## Lattice parameter a and maximum zone-centre phonon frequency without LO shift of crystals with the zinc-blende structure

The table below gives the lattice parameter a and maximum zone-centre phonon frequency without LO shift of 13 crystals with the zinc-blende structure, calculated with rev-vdW-DF2 in CP2K.

\begin{tabular}{lrr}
\hline
crystal & a (Å) & max. phonon at Γ, no LO shift (cm⁻¹) \\
\hline
HgTe & 6.67 & 104 \\
GePb & 6.47 & 169 \\
InAs & 6.19 & 203 \\
HfGe & 6.09 & 199 \\
NbGe & 5.87 & 250 \\
TiGe & 5.84 & 247 \\
GaAs & 5.75 & 241 \\
AlAs & 5.73 & 350 \\
CuBr & 5.69 & 126 \\
SiGe & 5.60 & 396 \\
HfC & 4.99 & 554 \\
BAs & 4.81 & 678 \\
SiC & 4.37 & 777 \\
\hline
\end{tabular}

Among these crystals, HgTe has the largest lattice parameter a (6.67 Å) and SiC the smallest (4.37 Å). In most cases, a crystal whose maximum zone-centre phonon frequency without LO shift is higher has a smaller lattice parameter a. For NbGe and CuBr, the relation is reversed. The maximum zone-centre phonon frequency without LO shift of NbGe is higher (250 cm⁻¹ against 126 cm⁻¹), but its lattice parameter a is larger (5.87 Å against 5.69 Å). Along the group series BAs 4.81 Å, AlAs 5.73 Å, GaAs 5.75 Å, InAs 6.19 Å, the lattice parameter a increases without a break.